**Formation energy, density and volume per atom in crystals that contain antimony**

Calculations with vdW-DF-cx in SIESTA 5.4.2 gave the formation energy, density and volume per atom of 8 crystals that contain antimony. The table shows the results. The mean atomic mass comes from the chemical formula, not from the calculations.

| crystal | structure | formation energy (eV/atom) | mean atomic mass (u) | density (g/cm³) | volume per atom (Å³) |
|---|---|---|---|---|---|
| LiSbO3 | R-3 | -1.6649 | 35.3 | 5.01 | 11.724 |
| Sc3SbTe6 | R3m | -0.9608 | 102.2 | 5.59 | 30.339 |
| In8Sb3As5 | Cm | -0.1199 | 103.7 | 5.50 | 31.308 |
| Rh2Sb | antifluorite | -0.0858 | 109.2 | 9.90 | 18.312 |
| InAg9AuSb | Pm | -0.0126 | 117.0 | 10.74 | 18.099 |
| Cu5Au3Sb8 | P-3m1 | 0.0920 | 117.7 | 9.23 | 21.175 |
| BiSb3Te4Se2 | Cm | -0.2046 | 124.3 | 6.53 | 31.594 |
| SnBiSbTe4 | R3m | -0.2317 | 137.1 | 6.85 | 33.258 |

The density and the formation energy tend to rise together. A higher density usually goes with a higher formation energy. An exception is SnBiSbTe4. Its density of 6.85 g/cm³ is higher than the 5.50 g/cm³ of In8Sb3As5. Its formation energy of -0.2317 eV/atom is lower than the -0.1199 eV/atom of In8Sb3As5. The density is highest for InAg9AuSb, at 10.74 g/cm³. It is lowest for LiSbO3, at 5.01 g/cm³.